Calculated density, band gap and mean nearest-neighbour distance of crystals of space group P2/c

The following table gathers calculated density, band gap and mean nearest-neighbour distance for 9 crystals of space group P2/c. The calculations were performed in VASP 6.6.1 at the PBEsol level. The mean atomic mass is not a result of the calculations but follows directly from the chemical formula.

\begin{tabular}{lrrrr}
\hline
crystal & mean atomic mass (u) & density (g/cm³) & band gap (eV) & mean nearest-neighbour distance (Å) \\
\hline
ZrVSi4 & 42.42 & 4.90 & 0.00 & 2.5081 \\
Mg2ZnSn2 & 70.28 & 5.01 & 0.00 & 2.7436 \\
Ag2Au2Pt & 160.95 & 16.39 & 0.00 & 2.8218 \\
ZnWSe4 & 94.18 & 7.15 & 0.00 & 2.4346 \\
Sc3AlN4 & 27.23 & 4.29 & 0.24 & 2.1549 \\
Sc3InN4 & 38.21 & 5.50 & 1.02 & 2.2111 \\
LaNbO4 & 49.30 & 6.07 & 3.37 & 1.9937 \\
YNbO4 & 40.97 & 5.66 & 3.38 & 1.9666 \\
ScNbO4 & 33.64 & 4.84 & 3.53 & 1.9401 \\
\hline
\end{tabular}

- The band gap and the mean nearest-neighbour distance broadly move in opposite directions: where the one is larger, the other is usually smaller.
- The tendency does not hold for Sc3InN4 and Sc3AlN4. Although the band gap of Sc3InN4 is larger (1.02 eV as against 0.24 eV), its mean nearest-neighbour distance of 2.2111 Å is larger than the 2.1549 Å of Sc3AlN4.
- Down the group, the band gap decreases steadily: ScNbO4 3.53 eV, YNbO4 3.38 eV, LaNbO4 3.37 eV.
- A mean band gap of 3.43 eV is found for the 3 crystals that contain niobium, and one of 0.21 eV for the remaining crystals.